Calculations with HSE06, run in the unnamed plane-wave code, provide the net spin moments per atom of the 8 crystals of space group C2/m in the table below. We use crystal structures that PBE relaxed beforehand. The calculations do not produce the mean atomic mass. It follows from the formula.

| crystal | net moment per atom (μB) | mean atomic mass (u) |
|---|---|---|
| NaCrO2 | 0.0 | 26.75 |
| CuCrO2 | 0.0 | 36.88 |
| Nb4VN5 | 0.2 | 49.26 |
| VO2 | 0.3 | 27.65 |
| Nb3Cr2N5 | 0.5 | 45.27 |
| Cr3S4 | 1.4 | 40.60 |
| Cr3Se4 | 1.4 | 67.41 |
| Cr3Te4 | 1.4 | 95.20 |

Splitting the table, we find a mean net spin moment per atom of 0.1 μB for the 3 crystals that contain oxygen and of 1.0 μB for all others. As a rule, the net spin moment per atom is larger where the mean atomic mass is higher. Compare Nb4VN5 with Cr3S4: the mean atomic mass is 49.26 u for Nb4VN5 and 40.60 u for Cr3S4, while the net spin moment per atom is 0.2 μB and 1.4 μB. So the crystal with the higher mean atomic mass here has the smaller net spin moment per atom.